For 8 crystals that contain silver, the mean nearest-neighbour distance, Young's modulus and bulk modulus were calculated with PET-OMat-S in UPET 0.3.1. The results are given below.

| crystal | structure | mean nearest-neighbour distance (Å) | Young's modulus (GPa) | bulk modulus (GPa) |
|---|---|---|---|---|
| CoAgAs4 | P2_1/c | 2.39 | 111.25 | 94 |
| Mg4GaInAg2S8 | Amm2 | 2.43 | 49.63 | 54 |
| Cu4AgPt | Cm | 2.57 | 102.10 | 146 |
| AgS3 | Im-3m | 2.59 | 74.86 | 64 |
| InCoAgSb | Pmn2_1 | 2.63 | 64.64 | 66 |
| Nb4Al6Ag3Si3 | Pmm2 | 2.66 | 172.63 | 124 |
| ZnAg2GeTe4 | I-4 | 2.70 | 40.31 | 40 |
| AgAuPt3 | P-1 | 2.78 | 110.22 | 176 |

The mean nearest-neighbour distance ranges from 2.39 Å for CoAgAs4 to 2.78 Å for AgAuPt3. No consistent trend links the bulk modulus to the mean nearest-neighbour distance across these crystals.